Calculated degree of spin polarisation near the Fermi level and net spin moment per atom of crystals of four elements

Using SCAN as implemented in GPAW 26.7.0, the degree of spin polarisation near the Fermi level and net spin moment per atom were computed for 9 crystals of four elements. The table summarizes these values. Before these calculations, the structures had been relaxed with PBE. While the other quantities were calculated, the mean atomic mass is obtained simply from the formula.

```
crystal     structure  degree of spin polarisation (%)  net moment per atom (μB)  mean atomic mass (u)
Li2HfCoP2       P-4m2                            93.90                       0.2                  52.2
Al3CoNiIr        P3m1                            43.90                       0.3                  65.1
VFeIrGe         F-43m                             9.12                       0.5                  92.9
VFeCoGe         F-43m                            90.15                       0.5                  59.6
YFe2ReSi2        Cmmm                            19.99                       0.6                  73.8
Mn2GaAg4Si       R-3m                            14.58                       1.1                  79.9
Mn2GaAg4Sn       R-3m                            18.72                       1.1                  91.2
Mn2GaAg4Pb       R-3m                            17.73                       1.1                 102.3
Mn3GaFe3Bi      P-6m2                            29.65                       1.9                  76.4
```

Crystals with a higher degree of spin polarisation near the Fermi level tend to have a lower mean atomic mass, although the relation is not strict. Not every pair follows this rule. With 18.72 % against 14.58 %, Mn2GaAg4Sn has a higher degree of spin polarisation near the Fermi level than Mn2GaAg4Si, but its mean atomic mass is higher: 91.2 u compared with 79.9 u. The values of degree of spin polarisation near the Fermi level span the interval between VFeIrGe, at 9.12 %, and Li2HfCoP2, at 93.90 %. Grouping the table shows a difference in degree of spin polarisation near the Fermi level: a mean of 75.98 % for the 3 crystals that contain cobalt, and 18.30 % for the rest.